**Bulk modulus, shear modulus, phonon-limited hole mobility at 300 K and elastic constant C11 of crystals of three elements: calculated values**

This table holds calculated bulk modulus, shear modulus, phonon-limited hole mobility at 300 K and elastic constant C11 for 8 crystals of three elements. The calculations used r2SCAN and were run in VASP. For the mobility, the bands were fitted to HSE06 in VASP, and the electron–phonon couplings come from a GGA in Quantum ESPRESSO.

```
crystal,bulk modulus (GPa),shear modulus (GPa),hole mobility at 300 K (cm²/(V s)),C11 (GPa)
AlInAs2 (I-42d),66.8,37,182.8,99
AlGa2Sb3 (I-4m2),54.8,34,758.9,105
GaAl3As4 (P-43m),75.6,46,215.8,117
GaInP2 (P-4m2),77.2,44,243.8,143
Al2GaAs3 (I-4m2),75.2,46,244.8,145
Al2GaP3 (I-4m2),90.0,52,139.4,171
Al2GaP3 (P3m1),89.9,54,132.9,173
AlGa2P3 (P3m1),89.2,56,184.1,173
```

The highest phonon-limited hole mobility at 300 K in the table belongs to AlGa2Sb3 (758.9 cm²/(V s)), the lowest to Al2GaP3 (P3m1) (132.9 cm²/(V s)). The bulk modulus and the phonon-limited hole mobility at 300 K tend to move in opposite directions in this set. Against this trend, GaInP2 has a phonon-limited hole mobility at 300 K of 243.8 cm²/(V s), which is higher than the 182.8 cm²/(V s) of AlInAs2, although its bulk modulus of 77.2 GPa is higher than the 66.8 GPa of AlInAs2. The 4 crystals that contain phosphorus have a mean phonon-limited hole mobility at 300 K of 175.1 cm²/(V s), the others a mean of 350.6 cm²/(V s).